Calculated with optB88-vdW in VASP 6.6.1, the densities of states near the Fermi level of 17 crystals of space group P-6m2 are set out below. All crystal structures were relaxed beforehand with PBE+D3(BJ). The mean atomic mass requires no calculation, being determined by the formula.

```json
[
  {"crystal": "ScNbS4", "DOS within 0.2 eV of the Fermi level (states/eV per atom)": 0.633, "mean atomic mass (u)": 44.35},
  {"crystal": "LiGaSeS", "DOS within 0.2 eV of the Fermi level (states/eV per atom)": 0.401, "mean atomic mass (u)": 46.92},
  {"crystal": "VFeSe2S2", "DOS within 0.2 eV of the Fermi level (states/eV per atom)": 0.537, "mean atomic mass (u)": 54.81},
  {"crystal": "NbInS4", "DOS within 0.2 eV of the Fermi level (states/eV per atom)": 0.983, "mean atomic mass (u)": 55.99},
  {"crystal": "VGaSe2S2", "DOS within 0.2 eV of the Fermi level (states/eV per atom)": 0.708, "mean atomic mass (u)": 57.12},
  {"crystal": "NbSbS4", "DOS within 0.2 eV of the Fermi level (states/eV per atom)": 0.654, "mean atomic mass (u)": 57.15},
  {"crystal": "GaCuSeS", "DOS within 0.2 eV of the Fermi level (states/eV per atom)": 0.419, "mean atomic mass (u)": 61.08},
  {"crystal": "ScIn2AsP2", "DOS within 0.2 eV of the Fermi level (states/eV per atom)": 0.130, "mean atomic mass (u)": 68.58},
  {"crystal": "VAsSe4", "DOS within 0.2 eV of the Fermi level (states/eV per atom)": 0.373, "mean atomic mass (u)": 73.62},
  {"crystal": "VSbSe4", "DOS within 0.2 eV of the Fermi level (states/eV per atom)": 0.445, "mean atomic mass (u)": 81.43},
  {"crystal": "WPCl", "DOS within 0.2 eV of the Fermi level (states/eV per atom)": 0.641, "mean atomic mass (u)": 83.42},
  {"crystal": "TaWAs2Cl2", "DOS within 0.2 eV of the Fermi level (states/eV per atom)": 0.548, "mean atomic mass (u)": 97.59},
  {"crystal": "TaWSe2S2", "DOS within 0.2 eV of the Fermi level (states/eV per atom)": 0.448, "mean atomic mass (u)": 97.81},
  {"crystal": "WPBr", "DOS within 0.2 eV of the Fermi level (states/eV per atom)": 0.834, "mean atomic mass (u)": 98.24},
  {"crystal": "ReWSe2S2", "DOS within 0.2 eV of the Fermi level (states/eV per atom)": 0.492, "mean atomic mass (u)": 98.69},
  {"crystal": "WAsBr", "DOS within 0.2 eV of the Fermi level (states/eV per atom)": 0.754, "mean atomic mass (u)": 112.89},
  {"crystal": "WPI", "DOS within 0.2 eV of the Fermi level (states/eV per atom)": 0.605, "mean atomic mass (u)": 113.90}
]
```

The highest density of states near the Fermi level in the table belongs to NbInS4, at 0.983 states/eV per atom, and the lowest to ScIn2AsP2, at 0.130 states/eV per atom. In this table the mean atomic mass and the density of states near the Fermi level show no clear relation. Of the crystals listed, 3 contain niobium. Their mean density of states near the Fermi level is 0.757 states/eV per atom, compared with 0.524 states/eV per atom for the others. Down the group the density of states near the Fermi level changes direction along the way (WPCl 0.641 states/eV per atom, WPBr 0.834 states/eV per atom, WPI 0.605 states/eV per atom). Although their mean atomic masses are almost equal, at 98.24 u and 98.69 u, WPBr and ReWSe2S2 differ clearly in density of states near the Fermi level: 0.834 states/eV per atom against 0.492 states/eV per atom.